**Aluminium-doped crystals that contain carbon: change in volume per atom, distance to the site's neighbours and substitution energy**

The table below lists change in volume per atom, distance to the site's neighbours and substitution energy for 8 aluminium-doped crystals that contain carbon, all calculated at the SevenNet-l3i5 level with SevenNet 0.13.0.

```
crystal,crystal structure,defect,change in volume (%),mean distance to neighbours (Å),substitution energy (eV)
TaSi5C6,P3m1,"Al-doped, cell of 48 atoms",0.7,2.0032,0.73
SiC,P6_3mc,"Al-doped, cell of 32 atoms",0.9,1.9869,0.71
Si5GeSnC5,P3m1,"Al-doped, cell of 48 atoms",0.7,2.0370,0.33
VSiC2,P3m1,"Al-doped, cell of 36 atoms",0.6,1.9941,0.20
Si3Ge3C2,P3m1,"Al-doped, cell of 32 atoms",-1.1,2.3771,0.19
Si6Ge5C,P3m1,"Al-doped, cell of 36 atoms",0.8,2.4706,0.16
Si4GeSnC4,Cm,"Al-doped, cell of 30 atoms",0.6,2.0409,-0.16
GeC,R3m,"Al-doped, cell of 30 atoms",-0.3,2.0424,-0.47
```

Where the distance to the site's neighbours is larger, the substitution energy is usually lower. Against this trend, Al-doped Si3Ge3C2 has a larger distance to the site's neighbours than Al-doped Si4GeSnC4 (2.3771 Å and 2.0409 Å), but its substitution energy of 0.19 eV is higher than the −0.16 eV of Al-doped Si4GeSnC4. Another exception concerns Al-doped Si6Ge5C and Al-doped GeC. With 2.4706 Å against 2.0424 Å, Al-doped Si6Ge5C has the larger distance to the site's neighbours of the two, but its substitution energy (0.16 eV) is higher than that of Al-doped GeC (−0.47 eV).

All defects considered here are neutral. Their energies refer to atoms exchanged with the pure elements.